## Table of band gaps for crystals with the fluorite structure

Below are 15 crystals with the fluorite structure. Their band gaps were computed at the PBE level with Quantum ESPRESSO 7.5. Before these calculations, all structures had been relaxed with PBEsol. One column is not a calculated result. The mean atomic mass follows from the formula of each crystal.

| crystal | mean atomic mass (u) | band gap (eV) |
|---|---|---|
| HfO2 | 70 | 3.92 |
| BeF2 | 16 | 6.49 |
| CaF2 | 26 | 7.45 |
| ZrO2 | 41 | 3.42 |
| CoSi2 | 38 | 0.00 |
| PbF2 | 82 | 4.43 |
| SrF2 | 42 | 7.07 |
| BaF2 | 58 | 6.86 |
| TiO2 | 27 | 1.15 |
| NiCu2 | 62 | 0.00 |
| RuO2 | 44 | 0.65 |
| GeO2 | 35 | 0.00 |
| SnO2 | 50 | 0.16 |
| SiO2 | 20 | 2.08 |
| AuGe2 | 114 | 0.00 |

Take TiO2 1.15 eV, ZrO2 3.42 eV, HfO2 3.92 eV. From one member to the next, a single element is replaced by the one below it in its group. Each step increases the band gap. Now we compare the band gap with the mean atomic mass. In this table, no clear relation between them can be seen.